For 8 films that contain oxygen we tabulate the ionisation energy, electron affinity and minimum direct gap. These are computed results, obtained with BLYP using VASP 6.6.1. The crystal structures had been relaxed beforehand with a different method, r2SCAN.

| crystal | crystal structure | film | ionisation energy (eV) | electron affinity (eV) | minimum direct gap (eV) |
|---|---|---|---|---|---|
| MgTaNbO6(100) | P-42_1m | 9.5 Å | 7.8 | 4.964 | 2.8 |
| YNbO4(001) | P2/c | 10.5 Å | 7.0 | 3.502 | 3.6 |
| TaRhO4(110) | I4_1md | 4.7 Å | 7.0 | 6.080 | 1.1 |
| AgReO4(001) | I4_1/a | 11.3 Å | 7.0 | 4.981 | 2.1 |
| Sc2HfGeO7(010) | Cm | 8.8 Å | 6.6 | 2.701 | 3.9 |
| KClO3(010) | P2_1/m | 8.4 Å | 6.6 | 1.270 | 5.3 |
| Nb2O5(010) | Pmmn | 12.9 Å | 5.6 | 4.254 | 2.3 |
| MgZnO2(11-20) | R3m | 8.1 Å | 5.3 | 3.323 | 1.9 |

The minimum direct gap ranges from 1.1 eV for TaRhO4(110) up to 5.3 eV for KClO3(010). There is a tendency, rather than a strict rule, for a larger electron affinity to accompany a smaller minimum direct gap. Compare MgTaNbO6(100) with MgZnO2(11-20). The electron affinity is 4.964 eV for MgTaNbO6(100) and 3.323 eV for MgZnO2(11-20), so MgTaNbO6(100) has the larger electron affinity, but its minimum direct gap is larger: 2.8 eV against 1.9 eV.